### Table of change in volume per atom and distance to the site's neighbours for point defects in crystals that contain niobium

The table lists the change in volume per atom and distance to the site's neighbours of 10 point defects in crystals that contain niobium, as calculated with SevenNet-0 in SevenNet 0.13.0.

| crystal | crystal structure | defect | change in volume (%) | mean distance to neighbours (Å) |
|---|---|---|---|---|
| ScNbB2 | Pmn2_1 | N-doped, cell of 32 atoms | -0.91 | 1.896 |
| Nb2Cu3O8 | P-1 | W-doped, cell of 26 atoms | -0.74 | 1.974 |
| NbWCN | Pmm2 | Zr-doped, −4.5% biaxial strain in the (010) plane, cell of 32 atoms | 0.98 | 2.226 |
| TaNbAl6 | C2/m | 4.17% Sn | 1.24 | 2.916 |
| YNbO4 | P2/c | 12.5% N | 1.63 | 1.996 |
| NbC | rock salt | 12.5% Sn | 1.98 | 2.285 |
| TaNbS8 | P422 | 12.5% Se | 2.67 | 2.292 |
| NbVIr2O8 | Pmmm | Cl-doped, cell of 24 atoms | 3.18 | 2.348 |
| TaNb5C6 | R32 | S-doped, cell of 24 atoms | 3.52 | 2.386 |
| TaNb2N3 | Amm2 | 16.7% S | 7.07 | 2.407 |

The change in volume per atom ranges from -0.91 % for N-doped ScNbB2 to 7.07 % for TaNb2N3 with 16.7% S. Crystals with a larger change in volume per atom tend to have a larger distance to the site's neighbours as well. This does not hold for TaNbS8 with 12.5% Se and TaNbAl6 with 4.17% Sn. The change in volume per atom of TaNbS8 with 12.5% Se is larger, 2.67 % against 1.24 %, while its distance to the site's neighbours is smaller, 2.292 Å against 2.916 Å.